Below you'll find 9 crystals of space group C2/m that contain silver with their mean nearest-neighbour distance, density and density of states near the Fermi level. These are calculated values. The method was PBE, run in GPAW.

| crystal | mean nearest-neighbour distance (Å) | density (g/cm³) | DOS within 0.2 eV of the Fermi level (states/eV per atom) |
|---|---|---|---|
| K2AgF4 | 2.339 | 3.494 | 0.596 |
| CoCu2Ag | 2.580 | 9.162 | 0.859 |
| Ag2GePbS4 | 2.679 | 6.375 | 0.316 |
| Al2CuAg2 | 2.739 | 7.073 | 0.267 |
| Li2Ag5 | 2.816 | 7.661 | 0.294 |
| In2Ag3Ge2 | 2.877 | 8.107 | 0.394 |
| CaYAgGe | 2.899 | 5.103 | 0.626 |
| In2Ag3Sn2 | 2.952 | 8.268 | 0.346 |
| InAgSn2 | 3.049 | 7.559 | 0.439 |

Sorting by density of states near the Fermi level doesn't bring the mean nearest-neighbour distance into any clear order. The highest density of states near the Fermi level belongs to CoCu2Ag, with 0.859 states/eV per atom. The lowest belongs to Al2CuAg2, with 0.267 states/eV per atom.